### Table of band gap, c/a ratio and volume per atom for crystals that contain sulfur

For 10 crystals that contain sulfur, the band gap, c/a ratio and volume per atom were calculated with PBEsol using the unnamed plane-wave code, and the results are given below. The mean atomic mass is not a calculated result but follows from the formula.

```json
[
  {"crystal": "SnS2", "structure": "rutile", "band gap (eV)": 0.00, "mean atomic mass (u)": 60.9, "c/a": 0.624, "volume per atom (Å³)": 23.3},
  {"crystal": "CrAgS2", "structure": "R3m", "band gap (eV)": 0.49, "mean atomic mass (u)": 56.0, "c/a": 5.753, "volume per atom (Å³)": 17.4},
  {"crystal": "Cu2ZnSnS4", "structure": "I-4", "band gap (eV)": 0.11, "mean atomic mass (u)": 54.9, "c/a": 2.001, "volume per atom (Å³)": 19.4},
  {"crystal": "SiS2", "structure": "2H-MoS2 type", "band gap (eV)": 0.00, "mean atomic mass (u)": 30.7, "c/a": 3.560, "volume per atom (Å³)": 16.5},
  {"crystal": "Al2CdS4", "structure": "I-4", "band gap (eV)": 2.82, "mean atomic mass (u)": 42.1, "c/a": 1.839, "volume per atom (Å³)": 22.1},
  {"crystal": "BaCuSF", "structure": "P4/nmm", "band gap (eV)": 1.48, "mean atomic mass (u)": 63.0, "c/a": 2.221, "volume per atom (Å³)": 18.2},
  {"crystal": "Cu3SbS4", "structure": "I-42m", "band gap (eV)": 0.00, "mean atomic mass (u)": 55.1, "c/a": 1.992, "volume per atom (Å³)": 18.9},
  {"crystal": "HfS2", "structure": "rutile", "band gap (eV)": 0.26, "mean atomic mass (u)": 80.9, "c/a": 0.606, "volume per atom (Å³)": 22.1},
  {"crystal": "PtS", "structure": "P4_2/mmc", "band gap (eV)": 0.52, "mean atomic mass (u)": 113.6, "c/a": 1.746, "volume per atom (Å³)": 18.3},
  {"crystal": "BaAg2GeS4", "structure": "I-42m", "band gap (eV)": 0.48, "mean atomic mass (u)": 69.2, "c/a": 1.197, "volume per atom (Å³)": 22.8}
]
```

CrAgS2 has the largest c/a ratio, 5.753, while HfS2 has the smallest, 0.606. Where the c/a ratio is larger, the volume per atom is mostly smaller. Cu2ZnSnS4 and PtS go against this tendency. The c/a ratio of Cu2ZnSnS4 is larger (2.001 against 1.746), yet its volume per atom is larger: 19.4 Å³ against 18.3 Å³.